### Substitution energy and maximum gap near the Fermi level of bismuth-doped crystals

The following table holds calculated substitution energy and maximum gap near the Fermi level for 13 bismuth-doped crystals. VASP was used with r2SCAN for all of them.

```
crystal      crystal structure                      defect  substitution energy (eV)  max. gap near the Fermi level (eV)
Cu2ZnSnS4                  I-4  Bi-doped, cell of 40 atoms                      3.33                                0.27
InN                   wurtzite  Bi-doped, cell of 36 atoms                      2.30                                0.35
CdHg4Te5                 I-4m2  Bi-doped, cell of 30 atoms                      1.20                                0.40
AlGaTeS2                  Imm2  Bi-doped, cell of 30 atoms                      1.23                                1.06
CdSe               zinc blende  Bi-doped, cell of 32 atoms                      2.45                                1.25
Hf4CoIr3Sb4              P-43m  Bi-doped, cell of 24 atoms                      1.09                                1.30
AlAs               zinc blende  Bi-doped, cell of 54 atoms                      1.77                                1.64
ZnS                zinc blende  Bi-doped, cell of 32 atoms                      4.20                                1.69
SiS2                     I-42d  Bi-doped, cell of 48 atoms                      2.83                                1.80
ZrGeO4                  P4/nbm  Bi-doped, cell of 24 atoms                      3.90                                2.27
Mg7ZnS8                   Cmmm  Bi-doped, cell of 48 atoms                      4.92                                2.36
SrTiO3        cubic perovskite  Bi-doped, cell of 40 atoms                      6.34                                2.50
Mg2SiO4                  P-3m1  Bi-doped, cell of 42 atoms                      8.25                                3.07
```

No crystal in the table has a maximum gap near the Fermi level above that of Bi-doped Mg2SiO4, which is 3.07 eV. No crystal has one below that of Bi-doped Cu2ZnSnS4, which is 0.27 eV. Crystals with a larger maximum gap near the Fermi level mostly have a higher substitution energy as well. An exception is Bi-doped Hf4CoIr3Sb4. Its maximum gap near the Fermi level of 1.30 eV is larger than the 0.27 eV of Bi-doped Cu2ZnSnS4. Its substitution energy of 1.09 eV is lower than the 3.33 eV of Bi-doped Cu2ZnSnS4. Averaged over the 3 crystals that contain oxygen, the maximum gap near the Fermi level is 2.61 eV. Averaged over the others, it is 1.21 eV. All defects here carry no charge. The atoms that are added or removed are exchanged with the pure elements.